A comparison of band gap and mean nearest-neighbour distance across crystals that contain strontium

The table below lists the band gap and mean nearest-neighbour distance of 8 crystals that contain strontium, all calculated with RPBE in SIESTA 5.4.2.

\begin{tabular}{lrrr}
\hline
crystal & structure & band gap (eV) & mean nearest-neighbour distance (Å) \\
\hline
BaSrZrHfO6 & P2/m & 3.29 & 2.2575 \\
SrAs2O6 & P-31m & 2.81 & 1.9814 \\
Ba2SrTi3O9 & P3m1 & 2.65 & 2.0518 \\
Sr3ZrTi2O9 & Cmmm & 2.05 & 2.1433 \\
SrAl2 & cubic Laves & 0.00 & 3.1118 \\
SrCd & CsCl type & 0.00 & 3.5034 \\
SrSi2 & I4\_1/amd & 0.00 & 2.6505 \\
SrCaAl4Si4 & P2/m & 0.00 & 2.6490 \\
\hline
\end{tabular}

The mean nearest-neighbour distance is largest for SrCd, at 3.5034 Å, and smallest for SrAs2O6, at 1.9814 Å. Broadly speaking, the band gap falls as the mean nearest-neighbour distance rises, though there are some exceptions. BaSrZrHfO6 and Ba2SrTi3O9 are a case where the tendency fails, since BaSrZrHfO6 has the larger mean nearest-neighbour distance (2.2575 Å compared with 2.0518 Å) but a band gap that is larger (3.29 eV compared with 2.65 eV).